**Computed band gap and net spin moment per atom for a set of single layers**

For 11 single layers, the band gap and net spin moment per atom were determined by calculation. The method was HSE03 and the code was VASP 6.6.1. Prior to these calculations, all structures were relaxed using PBEsol.

\begin{tabular}{lrr}
\hline
crystal & band gap (eV) & net moment per atom (μB) \\
\hline
CrSnTe3 & 0.7 & 0.60 \\
CrPS4 & 1.9 & 0.50 \\
VWSe4 & 0.0 & 0.17 \\
Mn2AsPS6 & 1.0 & 0.40 \\
MnPbI2Cl2 & 3.5 & 0.83 \\
CrSiTe3 & 1.0 & 0.60 \\
CoNiBr4 & 2.7 & 0.83 \\
Mn2AsPSe6 & 0.0 & 0.80 \\
CoCl2 & 3.6 & 1.00 \\
Mn2AsPO6 & 3.0 & 1.00 \\
VTeSe & 0.0 & 0.33 \\
\hline
\end{tabular}

In broad terms, the band gap tends to be larger where the net spin moment per atom is larger. One exception is Mn2AsPSe6 relative to Mn2AsPS6. The net spin moment per atom is 0.80 μB for Mn2AsPSe6 and 0.40 μB for Mn2AsPS6, but the band gap of Mn2AsPSe6, 0.0 eV, is smaller than the 1.0 eV of Mn2AsPS6. The 3 crystals that contain selenium have a mean net spin moment per atom of 0.43 μB, compared with 0.72 μB for the remainder.